Below are 10 crystals that contain strontium. The refractive index, birefringence and minimum direct gap shown for them are PBE results from VASP.

```
crystal       structure  long-wavelength refractive index  birefringence, extraordinary less ordinary index  minimum direct gap (eV)
SrCaF4           P4/mmm                              1.50                                             0.000                     6.80
BaSr3F8           Pm-3m                              1.50                                             0.000                     6.70
SrSnB2O6            R-3                              1.79                                            −0.150                     4.08
Sr2HfSnO6          I4/m                              2.06                                             0.028                     3.88
BaSrZr2O6         I-42m                              2.18                                             0.024                     3.49
SrHfAl2O6        P4/mmm                              2.21                                            −0.179                     2.75
BaSr2Ti2SnO9       P3m1                              2.34                                            −0.025                     2.55
SrCaTi2O6          P4mm                              2.39                                            −0.137                     2.46
BaSrHfTiO6        F-43m                              2.31                                             0.000                     2.41
SrTi2SnO6          P4mm                              2.42                                            −0.212                     2.25
```

The refractive index and the minimum direct gap tend to go opposite ways. A higher refractive index usually comes with a smaller minimum direct gap. There can be exceptions. Compare BaSr2Ti2SnO9 with BaSrHfTiO6. The refractive index is 2.34 for BaSr2Ti2SnO9 and 2.31 for BaSrHfTiO6. The minimum direct gap is 2.55 eV for BaSr2Ti2SnO9 and 2.41 eV for BaSrHfTiO6. So here the trend breaks, since the minimum direct gap of BaSr2Ti2SnO9 is larger.